Data set of ionisation energy, minimum direct gap and electron affinity for films that contain lutetium

This data set lists the ionisation energy, minimum direct gap and electron affinity of 9 films that contain lutetium, all calculated with LAK in VASP. Before these calculations, all structures were relaxed with a different method, PBE.

| crystal | crystal structure | film | ionisation energy (eV) | minimum direct gap (eV) | electron affinity (eV) |
|---|---|---|---|---|---|
| LuF3(10-10) | P-3m1 | 13.4 Å | 9.521 | 7.64 | 2.08 |
| Lu2O3(0001) | – | 12 Å, O at the surface | 7.073 | 4.62 | 2.55 |
| LuScO3(001) | C2/m | 5.9 Å | 6.385 | 4.04 | 2.35 |
| LaLuO3(11-20) | P3m1 | 3.8 Å | 4.864 | 3.41 | 1.57 |
| Lu2SO2(0001) | – | 12 Å, S at the surface | 7.723 | 3.16 | 4.82 |
| LuNbO4(001) | P2_1 | 10.7 Å | 4.090 | 2.98 | 1.24 |
| Lu2SeO2(0001) | – | 12 Å, Se at the surface | 6.288 | 1.95 | 4.76 |
| Lu2YSc3In3N9(010) | – | 7 Å, Lu at the surface | 4.269 | 1.88 | 2.58 |
| LuSc2N3(010) | Immm | 4.6 Å | 3.390 | 1.10 | 2.29 |

LuF3(10-10) has the largest minimum direct gap in this set, 7.64 eV, while LuSc2N3(010) has the smallest, 1.10 eV. As a general tendency, the ionisation energy is higher where the minimum direct gap is larger. Compare LuScO3(001) with Lu2SO2(0001). Although LuScO3(001) has the larger minimum direct gap (4.04 eV, against 3.16 eV for Lu2SO2(0001)), its ionisation energy of 6.385 eV is lower than the 7.723 eV of Lu2SO2(0001).